Calculated maximum atomic spin moment and maximum gap near the Fermi level of manganese-doped crystals

The table lists the calculated maximum atomic spin moment and maximum gap near the Fermi level of 13 manganese-doped crystals. All values were obtained with HSE06 in VASP 6.6.1. Before these calculations, all structures had been relaxed with r2SCAN.

| crystal | crystal structure | defect | max. spin moment of an atom (μB) | max. gap near the Fermi level (eV) |
|---|---|---|---|---|
| BaSi2 | Pnma | Mn-doped, cell of 24 atoms | 4.230 | 0.52 |
| GaSb | zinc blende | Mn-doped, cell of 32 atoms | 4.324 | 0.59 |
| GaBPN | Pmn2_1 | Mn-doped, cell of 32 atoms | 3.812 | 0.78 |
| WO3 | P6/mmm | Mn-doped, cell of 24 atoms | 2.825 | 0.83 |
| PbS | rock salt | Mn-doped, cell of 32 atoms | 4.536 | 0.87 |
| Cu2ZnSnS4 | I-42m | Mn-doped, cell of 32 atoms | 4.143 | 0.89 |
| Cu2O | Pn-3m | Mn-doped, cell of 48 atoms | 4.210 | 1.26 |
| SiC | zinc blende | Mn-doped, cell of 32 atoms | 3.351 | 1.39 |
| CdSe | wurtzite | Mn-doped, cell of 36 atoms | 4.482 | 1.63 |
| GaN | zinc blende | Mn-doped, cell of 32 atoms | 3.966 | 1.84 |
| SnO2 | P4_2/mnm | Mn-doped, cell of 24 atoms | 3.021 | 2.46 |
| MgZnO2 | Cm | Mn-doped, cell of 36 atoms | 4.499 | 2.55 |
| SrTiO3 | cubic perovskite | Mn-doped, cell of 40 atoms | 2.883 | 2.70 |

The maximum atomic spin moment and the maximum gap near the Fermi level appear unrelated in these data. The maximum atomic spin moment of Mn-doped PbS, 4.536 μB, is close to that of Mn-doped MgZnO2, 4.499 μB. Their maximum gaps near the Fermi level differ clearly: 0.87 eV against 2.55 eV.